In this section we compare 6 crystals of space group P3m1. With MACE-MPA-0 in MACE, we calculate their shear modulus, Poisson's ratio and minimum optical phonon frequency, which the table lists.

```
crystal	shear modulus (GPa)	Poisson's ratio	min. optical phonon at Γ (cm⁻¹)
Cd4Te2SeS	13.2	0.3437	23.1
ScAlAsN	17.8	0.4016	119.7
MgHgO2	19.6	0.3918	41.0
ScCuTe2	22.2	0.3281	68.0
Ga4In4Sb3As5	23.2	0.2961	21.8
Fe2NiCu	47.5	0.3482	70.5
```

ScAlAsN has the highest minimum optical phonon frequency in the table (119.7 cm⁻¹), and Ga4In4Sb3As5 has the lowest minimum optical phonon frequency (21.8 cm⁻¹). Crystals with a higher Poisson's ratio tend to have a higher minimum optical phonon frequency as well. The trend breaks for Cd4Te2SeS and ScCuTe2. Although the Poisson's ratio of Cd4Te2SeS is higher (0.3437, compared with 0.3281 for ScCuTe2), the minimum optical phonon frequency of Cd4Te2SeS is lower (23.1 cm⁻¹, compared with 68.0 cm⁻¹).

The calculations leave open whether each crystal can be made. Some of them are known only on paper.